# Data brief on crystals with the hcp structure: density of states near the Fermi level and lattice parameter a

The table lists 9 crystals with the hcp structure with their density of states near the Fermi level and lattice parameter a. I calculated all values with rSCAN in GPAW.

| crystal | DOS within 0.2 eV of the Fermi level (states/eV per atom) | a (Å) |
|---|---|---|
| Tl | 0.424 | 3.569 |
| Mg | 0.363 | 3.198 |
| Ag | 0.266 | 2.888 |
| Al | 0.383 | 2.826 |
| Zn | 0.182 | 2.645 |
| Be | 0.053 | 2.269 |
| Y | 1.889 | 3.675 |
| Sb | 0.658 | 3.448 |
| Hf | 0.665 | 3.202 |

Of all entries, Y shows the largest lattice parameter a, 3.675 Å. At the other end is Be, with 2.269 Å. On the whole, the lattice parameter a follows the density of states near the Fermi level: a higher density of states near the Fermi level mostly comes with a larger lattice parameter a. Compare Hf with Tl: Hf has the higher density of states near the Fermi level (0.665 states/eV per atom versus 0.424 states/eV per atom), but a lattice parameter a (3.202 Å) that is smaller than that of Tl (3.569 Å).